### Films with (110) faces that contain nickel: computed work function and maximum atomic spin moment

Calculations with PBEsol in VASP were carried out for 12 films with (110) faces that contain nickel, and the resulting work function and maximum atomic spin moment are collected in the table.

```
crystal                crystal structure                    film  work function (eV)  max. spin moment of an atom (μB)
NiCuO4(110)                         Imma                   7.9 Å               6.729                             0.255
In2CoNi(110)                      P4/mmm                   6.6 Å               4.586                             0.606
CoNiCu(110)                         I4mm                   5.2 Å               4.864                             1.857
InNi6Pd(110)                           –  8 Å, In at the surface               4.718                             0.586
Ni(110)                              fcc                   9.8 Å               4.596                             0.750
Fe2Ni2Ru(110)                          –  8 Å, Ru at the surface               4.801                             2.672
Al13Co6Ni3Pt2Ir6(110)                  –  8 Å, Pt at the surface               4.860                             1.218
Ni3Pd(110)                          Pmmm                   4.1 Å               5.173                             0.757
MnNiSb(110)                 half-Heusler                   4.1 Å               4.459                             3.733
MnCoNi2(110)                       F-43m                   5.9 Å               4.884                             3.575
Fe4Ni(110)                          I4/m                   4.4 Å               4.141                             2.865
CoNi3B2(110)                        Fmm2                   3.6 Å               4.795                             1.120
```

The largest maximum atomic spin moment in the table is found for MnNiSb(110) (3.733 μB), and the smallest maximum atomic spin moment for NiCuO4(110) (0.255 μB). Within this table, maximum atomic spin moment cannot be predicted from work function in any evident way. The maximum atomic spin moment of InNi6Pd(110) (0.586 μB) and that of Fe2Ni2Ru(110) (2.672 μB) differ clearly, even though their work function is almost the same (4.718 eV and 4.801 eV).